### A comparison of ionisation energy and electron affinity for films with (10-10) faces

This table gives calculated values of the ionisation energy and electron affinity for 6 films with (10-10) faces, with every calculation done in VASP 6.6.1 at the rVV10 level. Before these calculations, the structures of the crystals had been relaxed with a different method, PBEsol.

<table>
<tr><th>crystal</th><th>crystal structure</th><th>film</th><th>ionisation energy (eV)</th><th>electron affinity (eV)</th></tr>
<tr><td>MgZnSe2(10-10)</td><td>P6_3mc</td><td>10.6 Å</td><td>6.1</td><td>4.757</td></tr>
<tr><td>InSb(10-10)</td><td>–</td><td>12 Å, Sb at the surface</td><td>4.6</td><td>4.117</td></tr>
<tr><td>SiGe5C6(10-10)</td><td>P31m</td><td>4.8 Å</td><td>4.9</td><td>4.773</td></tr>
<tr><td>In3Sb2P(10-10)</td><td>–</td><td>12 Å, P at the surface</td><td>5.0</td><td>4.672</td></tr>
<tr><td>In3Sb2As(10-10)</td><td>–</td><td>12 Å, As at the surface</td><td>4.9</td><td>4.424</td></tr>
<tr><td>In3BiSb2(10-10)</td><td>–</td><td>12 Å, Bi at the surface</td><td>4.2</td><td>3.904</td></tr>
</table>

There is a tendency in the table for a larger electron affinity to go together with a higher ionisation energy, even if not every crystal fits it. An example that breaks the trend is SiGe5C6(10-10), whose electron affinity of 4.773 eV is larger than the 4.672 eV of In3Sb2P(10-10), but whose ionisation energy of 4.9 eV is lower than the 5.0 eV of In3Sb2P(10-10).